### Data on effective electron mass, effective hole mass and mean nearest-neighbour distance for crystals that contain magnesium

Calculations with MS2 in GPAW gave the effective electron mass, effective hole mass and mean nearest-neighbour distance shown here for 13 crystals that contain magnesium.

| crystal | electron mass (mₑ) | hole mass (mₑ) | mean nearest-neighbour distance (Å) |
|---|---|---|---|
| MgIn2S4 (spinel) | 0.394 | 0.77 | 2.5099 |
| MgSiAs2 (I-42d) | 0.349 | 0.28 | 2.4249 |
| MgCdSeS (R3m) | 0.192 | 0.46 | 2.4992 |
| MgSe (wurtzite) | 0.224 | 0.64 | 2.5725 |
| MgS (rock salt) | 0.354 | 0.53 | 2.5940 |
| MgZnSeS (P3m1) | 0.199 | 0.57 | 2.4297 |
| Mg3Te2Se (P3m1) | 0.232 | 0.52 | 2.6822 |
| MgBeSe2 (P3m1) | 0.246 | 0.60 | 2.3175 |
| MgHgS2 (P-4m2) | 0.182 | 0.43 | 2.4803 |
| MgGeAs2 (I-42d) | 0.107 | 0.20 | 2.4816 |
| MgZnSe2 (P3m1) | 0.157 | 0.39 | 2.4806 |
| LiMgAs (half-Heusler) | 0.304 | 0.33 | 2.6664 |
| MgCdSe2 (P3m1) | 0.158 | 0.41 | 2.5947 |

The mean nearest-neighbour distance is largest for Mg3Te2Se (2.6822 Å) and smallest for MgBeSe2 (2.3175 Å). Sorting the entries by effective electron mass does not bring the mean nearest-neighbour distance into any clear order.